Using vdW-DF-C09 in SIESTA, we computed the density, volume per atom and formation energy of 16 crystals of space group P-6m2. The table summarizes these results. Unlike the other columns, the mean atomic mass comes from the formula.

| crystal | mean atomic mass (u) | density (g/cm³) | volume per atom (Å³) | formation energy (eV/atom) |
|---|---|---|---|---|
| TaNbP2 | 84.0 | 8.9 | 15.704 | −1.03 |
| AlGaIn2Se6 | 80.0 | 5.4 | 24.831 | −0.51 |
| VCrS4 | 38.5 | 4.0 | 15.932 | −1.07 |
| CdGeTeSe | 97.9 | 4.8 | 34.060 | −0.09 |
| HfWTe2Se2 | 129.2 | 9.1 | 23.469 | −0.50 |
| TiMoN2 | 43.0 | 7.3 | 9.736 | −1.56 |
| In3Au8Bi | 177.4 | 15.0 | 19.676 | −0.02 |
| AlGaIn2S6 | 51.9 | 4.1 | 21.163 | −0.88 |
| AlGaIn2O6 | 42.2 | 6.1 | 11.511 | −2.27 |
| WMoO4 | 57.3 | 8.4 | 11.287 | −2.19 |
| BN | 12.4 | 2.4 | 8.433 | −1.55 |
| VWTe2Se2 | 108.0 | 8.1 | 22.240 | −0.39 |
| MoSnS4 | 57.1 | 4.9 | 19.508 | −0.64 |
| Zn7Ag | 70.7 | 8.5 | 13.732 | −0.05 |
| MgIn2SiO6 | 37.8 | 5.4 | 11.653 | −2.10 |
| TaNbN2 | 75.5 | 11.7 | 10.735 | −1.64 |

The volume per atom spans from 8.433 Å³ for BN to 34.060 Å³ for CdGeTeSe. In most cases, the crystals with a larger volume per atom also have a higher formation energy. An exception appears for AlGaIn2S6 and Zn7Ag. Their volumes per atom are 21.163 Å³ and 13.732 Å³, so the volume per atom of AlGaIn2S6 is larger. Their formation energies are −0.88 eV/atom and −0.05 eV/atom, so the formation energy of AlGaIn2S6 is lower. AlGaIn2Se6 and In3Au8Bi form one more exception. The larger volume per atom belongs to AlGaIn2Se6 (24.831 Å³, compared with 19.676 Å³ for In3Au8Bi). The formation energy of AlGaIn2Se6, at −0.51 eV/atom, is lower than the −0.02 eV/atom found for In3Au8Bi. Moving one element down its group gives AlGaIn2O6 11.511 Å³, AlGaIn2S6 21.163 Å³, AlGaIn2Se6 24.831 Å³. The volume per atom increases steadily.